### Computed Young's modulus, longitudinal speed of sound, band gap and mean nearest-neighbour distance of crystals of space group Cm that contain nitrogen

Calculations with PBE in the unnamed plane-wave code supplied the Young's modulus, longitudinal speed of sound, band gap and mean nearest-neighbour distance shown for the 17 crystals of space group Cm that contain nitrogen in this table.

```
crystal       Young's modulus (GPa)  longitudinal speed of sound (km/s)  band gap (eV)  mean nearest-neighbour distance (Å)
Ca2Mg4As3N                       75                                 5.2          0.560                                2.483
YInB2N4                          86                                 5.3          0.686                                1.685
YAlIn2N4                        131                                 5.9          0.677                                2.056
GaInN2                          185                                 6.1          0.357                                2.023
YAlInN3                         139                                 6.3          1.956                                2.030
ScGa3In2N6                      170                                 6.3          0.997                                2.025
ScAlIn2N4                       154                                 6.5          1.140                                2.020
W2MoN3                          417                                 6.5          0.000                                2.166
ScAl2GaIn2N6                    178                                 6.9          1.448                                1.985
ScGa2N3                         180                                 7.1          2.036                                1.988
YAlGaN3                         175                                 7.1          2.422                                1.981
Al2Ga3InN6                      241                                 7.5          1.665                                1.941
AlGa5N6                         266                                 7.6          2.036                                1.945
ScAlGa2N4                       318                                 8.2          1.852                                2.080
Sc2AlGaN4                       307                                 8.7          1.042                                2.121
YSc4AlN6                        305                                 8.8          0.286                                2.187
Al3GaB2N6                       320                                10.1          3.949                                1.719
```

As a rule, though with exceptions, a crystal whose longitudinal speed of sound is higher also has a higher Young's modulus. Compare AlGa5N6 with W2MoN3. The former has the higher longitudinal speed of sound, 7.6 km/s against 6.5 km/s, but its Young's modulus is lower, 266 GPa against 417 GPa. A mean longitudinal speed of sound of 7.6 km/s is found for the 11 crystals that contain aluminium, compared with 6.1 km/s for all other entries.